### Computed band gaps for crystals that contain aluminium

The table below collects the band gaps for 11 crystals that contain aluminium, computed with PBE+D3(BJ) in ABINIT. Just so it's clear where the structures come from, they had been relaxed with PBEsol beforehand, not with the method used for these values. Keep in mind that the mean atomic mass is not an output of the calculations, because the formula fixes it.

| crystal | mean atomic mass (u) | band gap (eV) |
|---|---|---|
| AlIn3As2P2 (Fmm2) | 72.90 | 0.66 |
| Al4SbAs2P (I-4) | 51.31 | 1.08 |
| Al4SbAsP2 (I-4) | 45.82 | 1.19 |
| Al2AsP (P-4m2) | 39.96 | 1.23 |
| AlInAsP (I2_12_12_1) | 61.92 | 1.27 |
| AlInP2 (R3m) | 50.94 | 1.39 |
| Al9Ga2InN12 (P31m) | 27.72 | 2.76 |
| Al2GaN3 (P3m1) | 27.62 | 2.98 |
| LuAl2InO6 (R3) | 43.97 | 3.06 |
| Al2O3 (R-3) | 20.39 | 5.96 |
| Al2O3 (R-3c) | 20.39 | 6.18 |

Broadly, crystals with a higher mean atomic mass have a smaller band gap, though not every pair follows this. One exception is AlInAsP against Al4SbAsP2: AlInAsP has the higher mean atomic mass (61.92 u against 45.82 u), yet its band gap is larger, 1.27 eV against 1.19 eV. On average, the 3 crystals that contain oxygen come to a band gap of 5.07 eV, while the remaining crystals average 1.57 eV. If we look down the band gap column, Al2O3 (R-3c) has the largest band gap, 6.18 eV, while AlIn3As2P2 has the smallest band gap, 0.66 eV. So with PBE+D3(BJ), expect band gaps that are usually below what is measured.